Calculated degree of spin polarisation near the Fermi level and net spin moment per atom of crystals of four elements

Calculated values of degree of spin polarisation near the Fermi level and net spin moment per atom for 13 crystals of four elements are collected in the table. The calculations used r2SCAN in the unnamed code.

<table>
<tr><th>crystal</th><th>degree of spin polarisation (%)</th><th>net moment per atom (μB)</th></tr>
<tr><td>BaCaMn2O6 (P4/mmm)</td><td>13</td><td>0.6</td></tr>
<tr><td>MnInAgPd (F-43m)</td><td>16</td><td>1.1</td></tr>
<tr><td>InAgPdRe (F-43m)</td><td>28</td><td>0.6</td></tr>
<tr><td>InFeAgPd (F-43m)</td><td>42</td><td>0.8</td></tr>
<tr><td>Ru2SnPbO6 (P4/mmm)</td><td>45</td><td>0.4</td></tr>
<tr><td>Gd2MnCoPb2 (P-4m2)</td><td>50</td><td>3.3</td></tr>
<tr><td>Gd2GaAu2P (P-6m2)</td><td>55</td><td>2.4</td></tr>
<tr><td>La2AlRuO6 (P4/mmm)</td><td>99</td><td>0.1</td></tr>
<tr><td>ZnCuSn2O6 (R3)</td><td>100</td><td>0.1</td></tr>
<tr><td>TiRuPb2O6 (I4/m)</td><td>100</td><td>0.2</td></tr>
<tr><td>Sr2TiRuO6 (I4/m)</td><td>100</td><td>0.2</td></tr>
<tr><td>Ca2TiRuO6 (I4/m)</td><td>100</td><td>0.2</td></tr>
<tr><td>Ba2TiRuO6 (Fm-3m)</td><td>100</td><td>0.2</td></tr>
</table>

Crystals with a higher degree of spin polarisation near the Fermi level mostly have a smaller net spin moment per atom, though not without exceptions. Compare Gd2MnCoPb2 with BaCaMn2O6: Gd2MnCoPb2 has the higher degree of spin polarisation near the Fermi level, 50 % against 13 %, and still its net spin moment per atom (3.3 μB) is larger than that of BaCaMn2O6 (0.6 μB). A mean degree of spin polarisation near the Fermi level of 26 % belongs to the 3 crystals that contain manganese. For the remaining crystals it is 77 %.